The following 12 films that contain antimony were calculated with PBE in GPAW, and the table reports their band gap and ionisation energy. The geometries were taken from an earlier relaxation performed with LDA.

```
crystal	crystal structure	film	band gap (eV)	ionisation energy (eV)
LiZnSb(11-20)	P6_3mc	4.3 Å	1.0	4.164
In3SbP2(110)	–	12 Å, Sb at the surface	0.4	4.202
Al4SbAs3(10-10)	–	14 Å, Sb at the surface	0.7	4.250
Ge2Sb2Se5(010)	Cm	11.2 Å	0.5	4.290
ZnCdSb3I(010)	Cc	10.0 Å	0.4	4.574
GaBSbAs(11-20)	R3m	7.6 Å	0.6	4.729
GaSb(11-20)	–	8 Å, Sb at the surface	1.0	4.775
Al2Ga2In2SbAs5(11-20)	–	8 Å, Sb at the surface	1.0	4.814
AlGa2Sb3(11-20)	P3m1	4.3 Å	1.2	4.894
Ga4SbAsP2(11-20)	–	8 Å, As at the surface	1.0	5.014
Ga2SbAs(11-20)	–	8 Å, As at the surface	1.2	5.032
Ga3SbP2(11-20)	P3m1	4.0 Å	1.6	5.282
```

Taken as a whole, the entries with a larger band gap also show a higher ionisation energy in most cases. A case that does not fit is the comparison of LiZnSb(11-20) (band gap 1.0 eV, ionisation energy 4.164 eV) with ZnCdSb3I(010) (band gap 0.4 eV, ionisation energy 4.574 eV), where the larger band gap is accompanied by a lower ionisation energy. Of all entries, Ga3SbP2(11-20) shows the highest ionisation energy (5.282 eV). At the other end stands LiZnSb(11-20), with 4.164 eV. A mean ionisation energy of 4.934 eV is found for the 7 crystals that contain gallium, against 4.296 eV for all other entries.